### Crystals that contain gallium: band gap, Fermi velocity and density

I ran 9 crystals that contain gallium through GPAW 26.7.0 at the LDA level. The table gives their band gap, Fermi velocity and density.

| crystal | structure | band gap (eV) | mean Fermi velocity (×10⁵ m/s) | density (g/cm³) |
|---|---|---|---|---|
| GaS | NiAs type | 0.000 | 8.541 | 4.9 |
| GaP | NiAs type | 0.000 | 7.805 | 5.1 |
| Ga2SbN | P-4m2 | 0.000 | 6.249 | 6.2 |
| ScGaCu2 | Heusler | 0.000 | 6.220 | 7.3 |
| Ga2Pd | antifluorite | 0.000 | 11.204 | 8.2 |
| GaBi | R-3m | 0.000 | 11.917 | 9.4 |
| ScHfGaAu | F-43m | 0.000 | 2.027 | 11.2 |
| Ga2PtRu | P4/mmm | 0.000 | 7.580 | 13.3 |
| Ga2IrRu | P4/mmm | 0.000 | 6.291 | 13.6 |

There is no clear trend between Fermi velocity and density in these crystals. For density, Ga2IrRu is at the top with 13.6 g/cm³. GaS is at the bottom with 4.9 g/cm³. Ga2SbN and Ga2IrRu are close in Fermi velocity (6.249 ×10⁵ m/s, 6.291 ×10⁵ m/s) but not in density (6.2 g/cm³, 13.6 g/cm³). Keep in mind that LDA tends to give smaller band gaps than measurements do. Volumes from LDA are usually a bit smaller than measured ones, and densities therefore a bit too high.